Calculated elastic constant C33 and shear modulus for crystals of three elements

Using VASP with PBEsol, we computed the elastic constant C33 and shear modulus of 12 crystals of three elements. The results are listed in the table. The mean atomic mass in the table was not a result of the calculations but followed directly from the formula of each crystal.

| crystal | C33 (GPa) | shear modulus (GPa) | mean atomic mass (u) |
|---|---|---|---|
| Cu2TeS (I-42d) | 90 | 7.79 | 71.7 |
| Mg2HgAs2 (P3m1) | 93 | 19.77 | 79.8 |
| SnPb4Se5 (I4/mmm) | 139 | 30.21 | 134.2 |
| Ge2TeSe (R3m) | 57 | 32.40 | 88.0 |
| Mg2HgO3 (I4/mmm) | 177 | 50.55 | 49.5 |
| Ga4AsP3 (I-42m) | 128 | 50.67 | 55.8 |
| ZnCdO2 (P4/mmm) | 234 | 54.48 | 52.4 |
| CoNiPd (I4mm) | 286 | 98.17 | 74.7 |
| Si2PbC3 (P6_3mc) | 422 | 115.67 | 49.9 |
| Zr2SiN3 (P-3m1) | 436 | 128.01 | 42.1 |
| AlB2N3 (I-4m2) | 607 | 222.14 | 15.1 |
| TaMoN2 (P-3m1) | 819 | 228.52 | 76.2 |

When the crystals were compared, those with a higher shear modulus mostly also had a higher elastic constant C33. Ge2TeSe and Mg2HgAs2 went against this. With 32.40 GPa, Ge2TeSe had a higher shear modulus than Mg2HgAs2, which had 19.77 GPa. Even so, the elastic constant C33 of Ge2TeSe, 57 GPa, was lower than that of Mg2HgAs2, 93 GPa. The highest shear modulus in the table was found for TaMoN2, at 228.52 GPa, while the lowest shear modulus was that of Cu2TeS, at 7.79 GPa. Averaged over the 3 crystals that contain nitrogen, the shear modulus was 192.89 GPa. For the other crystals it was 51.08 GPa.